### Elastic constant C44 and electron mean free path at 300 K of crystals of two elements

This entry collects elastic constant C44 and electron mean free path at 300 K of 14 crystals of two elements. We calculated everything with PBEsol, using the unnamed code.

```
crystal,C44 (GPa),electron mean free path at 300 K (nm)
CuAu7 (Fm-3m),40.0,27.1
Rh7Sn (Fm-3m),175.4,6.6
BaLi5 (P6/mmm),4.7,3.9
LuAl2 (cubic Laves),63.8,6.7
CuO (P4_2/mmc),10.5,3.8
NiMo3 (Pm-3n),85.4,2.0
V7Rh (Im-3m),27.5,3.6
TaNi3 (I4/mmm),134.7,14.7
AuSn (NiAs type),27.9,10.4
V3Mo5 (Im-3m),72.3,15.1
In2Pd (P4/mmm),18.1,10.4
Ta3Al5 (P4/mmm),103.8,6.4
TaRe2 (CdI2 type),143.1,4.8
V3Pd2 (I4/mmm),77.1,5.3
```

Knowing the electron mean free path at 300 K here doesn't tell you much about the elastic constant C44.